## Formation energy and density of states near the Fermi level of crystals that contain iridium: Calculated Values

The formation energy and density of states near the Fermi level of 8 crystals that contain iridium were computed in GPAW at the PBEsol level and are listed here. Unlike the other columns, the mean atomic mass follows directly from the formula. These calculations say nothing about whether each crystal can be made, and some of them exist only on paper.

| crystal | structure | formation energy (eV/atom) | DOS within 0.2 eV of the Fermi level (states/eV per atom) | mean atomic mass (u) |
|---|---|---|---|---|
| PtIrSi2 | P2_1/m | -0.7706 | 0.1 | 110.9 |
| Al3Cu2Ir | Cmmm | -0.4606 | 0.2 | 66.7 |
| Ni2Ir3Ru | P3m1 | 0.0545 | 1.3 | 132.5 |
| AlNiCuIr | P4mm | -0.1714 | 0.7 | 85.4 |
| Ir4Si3Ge | Pm | -0.6100 | 0.4 | 115.7 |
| TiIrSi4 | R-3m | -0.4335 | 0.4 | 58.7 |
| Pd2IrRuGe2 | P-6m2 | -0.2220 | 0.7 | 108.6 |
| PdIrSiGe | Pm | -0.5747 | 0.2 | 99.8 |

The density of states near the Fermi level and the formation energy mostly rise together across the table. The tendency fails for Ir4Si3Ge and Al3Cu2Ir. Although Ir4Si3Ge has the higher density of states near the Fermi level, 0.4 states/eV per atom against 0.2 states/eV per atom, its formation energy of -0.6100 eV/atom is lower than the -0.4606 eV/atom of Al3Cu2Ir.